Listed below are 10 point defects in crystals that contain sulfur with their maximum atomic spin moment and gap between filled and empty levels. These are calculated values, obtained with PBE in SIESTA. The structures were not relaxed in these calculations but had been relaxed with r2SCAN before.

| crystal | crystal structure | defect | max. spin moment of an atom (μB) | gap between filled and empty levels (eV) |
|---|---|---|---|---|
| MgS | P6_3mc | Mg interstitial, cell of 65 atoms | 0.000 | 0.30 |
| Ge2Se3S | C2 | 8.33% As | 0.683 | 0.52 |
| NaS | P6_3/mmc | S-on-Na antisite (site 2 of 2), cell of 32 atoms | 0.263 | 0.00 |
| Cr2S3 | R-3 | Br-doped, cell of 30 atoms | 3.333 | 0.00 |
| HfS2 | I-42d | 25% Al | 0.433 | 0.55 |
| CrCuS2 | R3m | Pb-doped, cell of 28 atoms | 3.005 | 0.38 |
| CrAl3Cd2S8 | R-3m | S vacancy (next to 3 Al and 1 Cd), cell of 27 atoms | 2.900 | 0.56 |
| BaNa2S2 | P-3m1 | As-doped, cell of 30 atoms | 0.617 | 0.00 |
| AgHgAsS3 | Cc | Ag vacancy, cell of 35 atoms | 0.192 | 0.08 |
| Cd5Te4S | R3m | Cd vacancy (site 2 of 5), cell of 29 atoms | 0.001 | 0.00 |

The gap between filled and empty levels is 0.55 eV for HfS2 with 25% Al and 0.56 eV for the S vacancy in CrAl3Cd2S8, practically the same. The maximum atomic spin moment, by contrast, is 0.433 μB and 2.900 μB respectively. There is no evident connection between the gap between filled and empty levels and the maximum atomic spin moment among these crystals.